### Calculated density, Poisson's ratio and formation energy of crystals of space group P-4m2

Each row gives the density, Poisson's ratio and formation energy of one of 9 crystals of space group P-4m2, as calculated with LDA in GPAW.

```
crystal	density (g/cm³)	Poisson's ratio	formation energy (eV/atom)
Hg2SeS	8.08	0.3889	-0.2476
CdHgS2	6.47	0.3824	-0.4851
MgHgSe2	5.98	0.3727	-0.7180
ZnHg3Te4	7.77	0.3462	-0.2140
BeHgS2	6.10	0.3265	-0.6673
In2AsP	5.39	0.2963	-0.2153
SiGe2Pb	6.28	0.2733	0.2045
GaAlAs2	4.58	0.2640	-0.3889
GeSiC2	4.73	0.1862	0.0716
```

The highest Poisson's ratio in the table belongs to Hg2SeS (0.3889), the lowest to GeSiC2 (0.1862). Where the density is higher, the Poisson's ratio is mostly higher too.

An exception: SiGe2Pb, with density 6.28 g/cm³, has a Poisson's ratio of 0.2733, while MgHgSe2, with density 5.98 g/cm³, has 0.3727. So SiGe2Pb has the higher density, but its Poisson's ratio is lower. The mean Poisson's ratio is 0.3633 among the 5 crystals that contain mercury and 0.2550 among the rest.